What follows are the calculated work function and density of states near the Fermi level of 15 films with (100) faces. The method was r2SCAN, and the program was VASP. These calculations start from structures relaxed with PBEsol.

| crystal | crystal structure | film | work function (eV) | DOS within 0.2 eV of the Fermi level (states/eV per atom) |
|---|---|---|---|---|
| PtPb4(100) | P4/nbm | 6.7 Å | 3.59 | 0.304 |
| TaWN2(100) | Pmn2_1 | 4.6 Å | 3.43 | 0.312 |
| InAgBi(100) | Imm2 | 6.4 Å | 3.88 | 0.328 |
| Al2Ni(100) | Immm | 4.7 Å | 4.53 | 0.365 |
| Pd2SiGe(100) | Pmn2_1 | 5.2 Å | 4.59 | 0.368 |
| TiNbO4(100) | – | 10 Å, O at the surface | 4.77 | 0.376 |
| Al3Sn(100) | I4/mmm | 10.6 Å | 4.23 | 0.382 |
| CoNiSi4(100) | Pmmn | 3.8 Å | 4.70 | 0.385 |
| Be3Ni(100) | I4/mmm | 6.3 Å | 4.70 | 0.393 |
| TiPdSi2(100) | Pmn2_1 | 7.8 Å | 4.46 | 0.406 |
| TiAl2(100) | Cmmm | 5.9 Å | 4.23 | 0.575 |
| FeCo(100) | Cmmm | 7.0 Å | 3.83 | 0.582 |
| IrSi(100) | Pnma | 8.3 Å | 5.07 | 0.588 |
| NbWSi4(100) | Cmmm | 6.8 Å | 4.18 | 0.756 |
| Hf4CdPt(100) | C2/m | 22.6 Å | 4.19 | 0.850 |

The density of states near the Fermi level spans a range from 0.304 states/eV per atom for PtPb4(100) to 0.850 states/eV per atom for Hf4CdPt(100). The density of states near the Fermi level and the work function do not follow each other in any obvious way. Take FeCo(100) and IrSi(100). Their density of states near the Fermi level is almost equal, at 0.582 states/eV per atom and 0.588 states/eV per atom. Yet the work function is 3.83 eV for one and 5.07 eV for the other.